**Table of linear thermal expansion coefficient at 300 K and maximum zone-centre phonon frequency without LO shift for crystals of two elements**

In this exercise we work with 14 crystals of two elements, whose linear thermal expansion coefficient at 300 K and maximum zone-centre phonon frequency without LO shift were computed at the PET-OMAD-S level in UPET 0.3.1.

```json
[
  {"crystal": "RuP2", "structure": "Pnnm", "linear thermal expansion at 300 K (×10⁻⁶/K)": 4.79, "max. phonon at Γ, no LO shift (cm⁻¹)": 508.1},
  {"crystal": "OsP4", "structure": "P2_1/c", "linear thermal expansion at 300 K (×10⁻⁶/K)": 5.52, "max. phonon at Γ, no LO shift (cm⁻¹)": 504.3},
  {"crystal": "NbIr3", "structure": "Cu3Au type", "linear thermal expansion at 300 K (×10⁻⁶/K)": 6.05, "max. phonon at Γ, no LO shift (cm⁻¹)": 164.5},
  {"crystal": "TaPt", "structure": "P4/mmm", "linear thermal expansion at 300 K (×10⁻⁶/K)": 7.69, "max. phonon at Γ, no LO shift (cm⁻¹)": 159.5},
  {"crystal": "BaO", "structure": "zinc blende", "linear thermal expansion at 300 K (×10⁻⁶/K)": 8.50, "max. phonon at Γ, no LO shift (cm⁻¹)": 267.9},
  {"crystal": "VPd2", "structure": "Immm", "linear thermal expansion at 300 K (×10⁻⁶/K)": 9.55, "max. phonon at Γ, no LO shift (cm⁻¹)": 234.0},
  {"crystal": "HfNi2", "structure": "cubic Laves", "linear thermal expansion at 300 K (×10⁻⁶/K)": 11.09, "max. phonon at Γ, no LO shift (cm⁻¹)": 349.0},
  {"crystal": "CaSi2", "structure": "CdI2 type", "linear thermal expansion at 300 K (×10⁻⁶/K)": 13.29, "max. phonon at Γ, no LO shift (cm⁻¹)": 441.2},
  {"crystal": "Ga2Pd", "structure": "antifluorite", "linear thermal expansion at 300 K (×10⁻⁶/K)": 13.91, "max. phonon at Γ, no LO shift (cm⁻¹)": 180.7},
  {"crystal": "TaAl3", "structure": "P4/mmm", "linear thermal expansion at 300 K (×10⁻⁶/K)": 16.57, "max. phonon at Γ, no LO shift (cm⁻¹)": 324.5},
  {"crystal": "Al3Ag", "structure": "Cmmm", "linear thermal expansion at 300 K (×10⁻⁶/K)": 19.15, "max. phonon at Γ, no LO shift (cm⁻¹)": 304.3},
  {"crystal": "LiPd", "structure": "CsCl type", "linear thermal expansion at 300 K (×10⁻⁶/K)": 19.86, "max. phonon at Γ, no LO shift (cm⁻¹)": 388.5},
  {"crystal": "Al3Cu", "structure": "Cmmm", "linear thermal expansion at 300 K (×10⁻⁶/K)": 22.65, "max. phonon at Γ, no LO shift (cm⁻¹)": 392.1},
  {"crystal": "BeF2", "structure": "P3_121", "linear thermal expansion at 300 K (×10⁻⁶/K)": 24.09, "max. phonon at Γ, no LO shift (cm⁻¹)": 858.3}
]
```

If the crystals are sorted by linear thermal expansion coefficient at 300 K, the maximum zone-centre phonon frequency without LO shift column does not follow in any clear way. Splitting the table helps. For the 3 crystals that contain aluminium, the mean linear thermal expansion coefficient at 300 K is 19.46 ×10⁻⁶/K, and for the remaining ones it is 11.30 ×10⁻⁶/K. The linear thermal expansion coefficient at 300 K ranges from 4.79 ×10⁻⁶/K for RuP2 up to 24.09 ×10⁻⁶/K for BeF2.